This table collects calculated effective electron mass and band gap for 18 crystals that contain selenium. All values come from PBE calculations carried out in VASP.

| crystal | structure | electron mass (mₑ) | band gap (eV) |
|---|---|---|---|
| Mg2BeSeS2 | P3m1 | 0.260 | 2.51 |
| NaLi2ZrCuSe4 | P-42m | 0.906 | 2.07 |
| Na2Se | antifluorite | 0.234 | 2.02 |
| Rb3KSe2Br12 | P-4m2 | 0.423 | 1.74 |
| Li4SiGeSe6 | Cm | 0.677 | 1.60 |
| MgZn4Se5 | R3m | 0.105 | 1.28 |
| Al2Cu2Se3S | C2 | 0.136 | 1.03 |
| Mg2Zn2Cd2Se5S | P3m1 | 0.131 | 1.01 |
| ZnBe2CdTeSe3 | Pmm2 | 0.151 | 0.96 |
| Cd3PbSe4 | R3m | 0.215 | 0.91 |
| LiAlSe2 | R3m | 0.184 | 0.73 |
| Cd5Se4S | R3m | 0.062 | 0.52 |
| Mg7Te6Se | R-3m | 0.218 | 0.43 |
| Zn2Cd3Te2Se2S | Cm | 0.067 | 0.38 |
| Ge6Sn3Te3Se2S4 | Cm | 0.209 | 0.38 |
| Zn2Cd2HgSe4S | Cm | 0.047 | 0.33 |
| Hg4GeSnSe8 | C2 | 0.055 | 0.32 |
| Sr3SnSe | P3m1 | 0.169 | 0.30 |

Of the crystals listed, NaLi2ZrCuSe4 has the largest effective electron mass, at 0.906 mₑ, and Zn2Cd2HgSe4S the smallest, at 0.047 mₑ. Crystals with a larger band gap tend to have a larger effective electron mass as well, although the relation is not strict. The tendency does not hold for MgZn4Se5 and Mg7Te6Se. With a band gap of 1.28 eV, MgZn4Se5 exceeds Mg7Te6Se (0.43 eV), while its effective electron mass of 0.105 mₑ is smaller than the 0.218 mₑ of Mg7Te6Se. Cd5Se4S and Sr3SnSe also depart from the tendency: Cd5Se4S has the larger band gap (0.52 eV against 0.30 eV), yet its effective electron mass of 0.062 mₑ is smaller than the 0.169 mₑ of Sr3SnSe. A mean effective electron mass of 0.589 mₑ is found for the 3 crystals that contain lithium, and one of 0.165 mₑ for the remainder.